Niobium-doped crystals: distance to the site's neighbours and change in volume per atom

The table below lists the calculated distance to the site's neighbours and change in volume per atom of 8 niobium-doped crystals. All values were obtained with r2SCAN in GPAW.

| crystal | crystal structure | defect | mean distance to neighbours (Å) | change in volume (%) |
|---|---|---|---|---|
| ZrSi2 | Cmcm | Nb-doped, cell of 30 atoms | 2.771 | -1.14 |
| TiTa3C4 | Pm-3m | Nb-doped, cell of 32 atoms | 2.253 | 0.54 |
| ZrZn2 | cubic Laves | Nb-doped, cell of 24 atoms | 3.035 | -1.32 |
| Hf2Ge | I4/mcm | Nb-doped, cell of 24 atoms | 3.183 | -0.88 |
| TiGeO4 | I4_1/a | Nb-doped, cell of 24 atoms | 2.102 | 1.36 |
| HfTaC2 | R-3m | Nb-doped, cell of 28 atoms | 2.258 | 0.09 |
| TaAlO4 | I4_1md | Nb-doped, cell of 36 atoms | 1.982 | -0.06 |
| TaB2 | P6/mmm | Nb-doped, cell of 24 atoms | 2.440 | 0.11 |

When the crystals are compared pairwise, the one with the larger change in volume per atom mostly has the smaller distance to the site's neighbours. An exception is found in Nb-doped TiTa3C4 and Nb-doped TaAlO4. The change in volume per atom is 0.54 % for Nb-doped TiTa3C4 and -0.06 % for Nb-doped TaAlO4, so Nb-doped TiTa3C4 has the larger change in volume per atom, while its distance to the site's neighbours, 2.253 Å, is larger than that of Nb-doped TaAlO4, 1.982 Å.